Electron affinity and band gap of films that contain silver

We calculated the electron affinity and band gap of 7 films that contain silver with PBEsol, using the unnamed plane-wave code. The results are given in the table.

```
crystal         crystal structure                     film  electron affinity (eV)  band gap (eV)
Mg2AlAgS4(100)              I-42m                    5.7 Å                    4.40          1.709
CuAgI2(11-20)                P3m1                   10.8 Å                    3.63          1.392
Li3Ag2Br5(001)                  –  14 Å, Ag at the surface                    3.92          1.003
CsAg3S2(100)                 C2/m                    7.3 Å                    3.18          0.934
TlAgSe(010)                  Pnma                    6.9 Å                    3.99          0.751
Ag2O(111)                   Pn-3m                    8.2 Å                    4.56          0.567
CaAgSb(010)                  Pnma                    4.6 Å                    3.46          0.518
```

Across the table, the electron affinity does not predict the band gap in any clear way.